MS2 calculations in GPAW 26.7.0 give the mean nearest-neighbour distance, density and band gap of the 8 crystals that contain tellurium listed here.

```
crystal      structure  mean nearest-neighbour distance (Å)  density (g/cm³)  band gap (eV)
Sr2NiTeO6         C2/m                                 2.03            5.186          1.957
Sr2NiTeO6         Immm                                 2.06            5.264          2.013
Mg3Te2Se          P3m1                                 2.68            3.621          2.540
HgTe       zinc blende                                 2.82            7.934          0.000
ZnTe         rock salt                                 2.82            7.175          0.000
MgTe         NiAs type                                 2.96            4.862          1.116
SnPbTe2           R-3m                                 3.16            7.525          0.192
SrTe         rock salt                                 3.35            4.769          2.077
```

A higher density tends to go with a smaller band gap. Compare Sr2NiTeO6 (Immm) with MgTe: density 5.264 g/cm³ against 4.862 g/cm³, band gap 2.013 eV against 1.116 eV. The density of Sr2NiTeO6 (Immm) is higher, and still its band gap is larger. For the 3 crystals that contain strontium, the mean band gap is 2.016 eV. For the rest it is 0.770 eV.